The mean nearest-neighbour distance, work function, density of states near the Fermi level and surface energy of films with (100) faces that contain germanium from calculation

The table lists the mean nearest-neighbour distance, work function, density of states near the Fermi level and surface energy of 11 films with (100) faces that contain germanium, calculated with PBEsol in VASP 6.6.1.

```
crystal          crystal structure    film  mean nearest-neighbour distance (Å)  work function (eV)  DOS within 0.2 eV of the Fermi level (states/eV per atom)  surface energy (J/m²)
NiGe(100)                     Pnma   7.9 Å                                 2.35                 4.7                                                      0.560                  2.006
MnAlGe(100)                 P4/nmm   5.8 Å                                 2.48                 4.6                                                      0.795                  1.709
Ti2Ag2SiGe(100)             Pmn2_1   5.7 Å                                 2.55                 4.3                                                      0.900                  1.785
Ca2Pd2Ge(100)                 Fdd2   7.4 Å                                 2.64                 3.5                                                      0.658                  1.221
ZrTiSi2Ge2(100)                 C2   6.5 Å                                 2.58                 4.2                                                      0.570                  1.736
NiPdGe2(100)                Pmn2_1   5.3 Å                                 2.35                 4.4                                                      0.445                  1.404
Si3GeC2(100)                 I-4m2   8.1 Å                                 1.95                 4.6                                                      0.190                  1.346
YTiGe(100)                  P4/nmm   6.0 Å                                 2.73                 3.6                                                      1.476                  1.757
Ni2SiGe(100)                Pmn2_1  10.1 Å                                 2.28                 4.8                                                      0.378                  1.899
SrPd2Ge2(100)               I4/mmm   8.7 Å                                 2.61                 3.9                                                      0.575                  1.036
TiWSi2Ge2(100)                  C2   8.3 Å                                 2.53                 4.5                                                      0.558                  1.737
```

Among these crystals, the work function was largest for Ni2SiGe(100), with 4.8 eV, and smallest for Ca2Pd2Ge(100), with 3.5 eV. The mean nearest-neighbour distance tended to fall as the work function rose.

Against this tendency, the work function of NiGe(100) (4.7 eV) exceeded that of Si3GeC2(100) (4.6 eV), while the mean nearest-neighbour distance of NiGe(100), at 2.35 Å, was larger than that of Si3GeC2(100), at 1.95 Å. The mean work function was 4.6 eV among the 3 crystals that contain nickel and 4.2 eV among the others.